The table lists 11 crystals of space group Cmmm together with their volume per atom and formation energy, calculated with PBEsol in VASP.

```
crystal,volume per atom (Å³),formation energy (eV/atom)
HfTi2Pb3O9,12.70,-2.47
Sc4AlGaN6,10.55,-1.57
BiSbO4,14.30,-1.36
ZrTi3S8,19.89,-1.28
NbGaSe2O2,16.25,-1.22
Na3BiSe4,25.07,-0.60
SnPb5Se2S4,26.23,-0.52
TiTaGe2,16.02,-0.34
NbWMo2,15.90,-0.06
Fe2Co3Pt,11.67,0.00
CoMo7,14.80,0.09
```

The largest volume per atom in the table belongs to SnPb5Se2S4, with 26.23 Å³, and the smallest to Sc4AlGaN6, with 10.55 Å³. No systematic dependence of the formation energy on the volume per atom can be discerned among the crystals listed. Of the crystals listed, 3 contain selenium. Their mean volume per atom is 22.52 Å³, while that of the others is 14.48 Å³.